The table below summarises the density of states near the Fermi level and mean nearest-neighbour distance of 15 crystals of space group P-6m2. All values were obtained from PBE+D3(BJ) calculations performed in GPAW.

| crystal | DOS within 0.2 eV of the Fermi level (states/eV per atom) | mean nearest-neighbour distance (Å) |
|---|---|---|
| ZrTeSe | 0.426 | 2.80 |
| SbAsP2Cl2 | 0.558 | 2.64 |
| SnTeS | 0.425 | 2.85 |
| NbBi2SbF2 | 0.434 | 2.77 |
| VBiAs2Cl2 | 0.774 | 2.79 |
| VMoSe4 | 0.248 | 2.50 |
| TaNbSe2S2 | 0.858 | 2.53 |
| NbBiAs2Cl2 | 0.551 | 2.85 |
| PtMoS4 | 0.528 | 2.42 |
| SrMgSi | 0.508 | 2.89 |
| TiMoTe2S2 | 0.652 | 2.58 |
| TaBiAs2Cl2 | 0.513 | 2.84 |
| VWS4 | 0.301 | 2.38 |
| HfWTe2S2 | 0.462 | 2.64 |
| FeSbS4 | 0.504 | 2.48 |

Of the crystals considered, TaNbSe2S2 has the highest density of states near the Fermi level, at 0.858 states/eV per atom, whereas VMoSe4 has the lowest, at 0.248 states/eV per atom. The density of states near the Fermi level and the mean nearest-neighbour distance do not appear to be related in any systematic way here.